Change in volume per atom and distance to the site's neighbours of silver-doped crystals

Here we look at 9 silver-doped crystals. For each one, the change in volume per atom and distance to the site's neighbours were computed with PBEsol, using VASP, and the results are collected in the table.

```
crystal   crystal structure                                                                 defect  change in volume (%)  mean distance to neighbours (Å)
Mg3Al2O6                R3m                                             Ag-doped, cell of 44 atoms                  1.38                            2.145
MgZnO2                 P3m1                                             Ag-doped, cell of 36 atoms                  1.58                            2.189
Pd2Si                 P-62m                                             Ag-doped, cell of 27 atoms                  0.65                            2.526
SrAuSi3                I4mm                                             Ag-doped, cell of 25 atoms                  0.24                            2.529
CuPd              CsCl type                                             Ag-doped, cell of 32 atoms                  1.33                            2.648
Mg3ZnS4               Pm-3m                                             Ag-doped, cell of 32 atoms                  0.67                            2.666
PdIr2W                P-6m2  Ag-doped, +0.75% biaxial strain in the (0001) plane, cell of 36 atoms                  0.20                            2.803
InPt5P               P4/mmm                                             Ag-doped, cell of 28 atoms                 -0.49                            2.833
Mg3Bi2                P-3m1                                             Ag-doped, cell of 30 atoms                 -0.56                            3.118
```

A crystal with a larger distance to the site's neighbours will, more often than not, have a smaller change in volume per atom. The trend breaks for Ag-doped CuPd and Ag-doped Pd2Si: Ag-doped CuPd has a larger distance to the site's neighbours (2.648 Å, against 2.526 Å for Ag-doped Pd2Si), but the change in volume per atom of Ag-doped CuPd is larger, at 1.33 % against 0.65 %. We can also point to Ag-doped Mg3ZnS4 and Ag-doped SrAuSi3 as an exception. The values of distance to the site's neighbours are 2.666 Å and 2.529 Å, so Ag-doped Mg3ZnS4 has the larger distance to the site's neighbours. Its change in volume per atom, though, is larger than that of Ag-doped SrAuSi3, with 0.67 % against 0.24 %. Start by finding the ends of the range. Ag-doped Mg3Bi2 has the largest distance to the site's neighbours in the table, 3.118 Å, and Ag-doped Mg3Al2O6 has the smallest distance to the site's neighbours, 2.145 Å.